### Computed values: density and band gap of crystals of space group R-3m that contain fluorine

This table holds calculated density and band gap for 8 crystals of space group R-3m that contain fluorine. The method was PBEsol, run in VASP 6.6.1.

| crystal | density (g/cm³) | band gap (eV) |
|---|---|---|
| LiIn4F5 | 6.2 | 0.00 |
| Cd2NF | 7.5 | 0.00 |
| PtPbF6 | 7.9 | 1.75 |
| BaSrMn2F12 | 4.5 | 2.23 |
| ZnPtF6 | 4.4 | 2.48 |
| KIF2 | 3.6 | 2.58 |
| ScOF | 4.1 | 4.38 |
| BaSr3F8 | 4.5 | 6.71 |

The density ranges from 3.6 g/cm³ for KIF2 to 7.9 g/cm³ for PtPbF6. In most pairs of crystals, the one with the larger band gap has the lower density. Check BaSr3F8 and KIF2 for yourself. BaSr3F8 has the larger band gap (6.71 eV, against 2.58 eV for KIF2), yet its density (4.5 g/cm³) is higher than that of KIF2 (3.6 g/cm³).